# Calculated change in volume per atom and substitution energy of palladium-doped crystals that contain platinum

For this part of the work we calculated the change in volume per atom and substitution energy of 6 palladium-doped crystals that contain platinum, using PET-OMat-S as implemented in UPET 0.3.1, and the results are collected in the table below.

| crystal | crystal structure | defect | change in volume (%) | substitution energy (eV) |
|---|---|---|---|---|
| Pt | fcc | Pd-doped, cell of 27 atoms | −0.10 | −0.1 |
| CuPt | R-3m | Pd-doped, cell of 32 atoms | −0.11 | 0.1 |
| GaInPt | half-Heusler | Pd-doped, cell of 24 atoms | 0.00 | 0.3 |
| SrPt2 | cubic Laves | Pd-doped, cell of 24 atoms | 0.10 | 0.3 |
| BaPtSi3 | I4mm | Pd-doped, cell of 25 atoms | 0.22 | 0.6 |
| Al2Pt | I4/mmm | Pd-doped, +1% biaxial strain in the (001) plane, cell of 24 atoms | −0.17 | 0.8 |

No consistent trend links the substitution energy to the change in volume per atom across these crystals. Of all the entries, Pd-doped Al2Pt shows the highest substitution energy, namely 0.8 eV, and Pd-doped Pt the lowest, namely −0.1 eV. The defects are neutral, and their energies refer to atoms exchanged with the pure elements.